## Computed band gap and volume per atom for crystals of space group P6_3/mmc that contain aluminium

Here we look at 7 crystals of space group P6_3/mmc that contain aluminium. For each one, r2SCAN+D3(BJ) calculations in the unnamed code gave the band gap and volume per atom shown in the table.

| crystal | band gap (eV) | volume per atom (Å³) |
|---|---|---|
| Ti2Al | 0.00 | 16.1 |
| AlS | 1.88 | 21.7 |
| AlN | 4.11 | 9.6 |
| HfAl2 | 0.00 | 16.8 |
| Ti3AlN2 | 0.00 | 11.7 |
| AlCuO2 | 2.30 | 9.8 |
| AlAgO2 | 1.94 | 10.9 |

Where the volume per atom is larger, the band gap is usually smaller. One pair that goes against it is AlS (volume per atom 21.7 Å³, band gap 1.88 eV) and Ti2Al (volume per atom 16.1 Å³, band gap 0.00 eV). AlS has the larger volume per atom, yet its band gap is larger.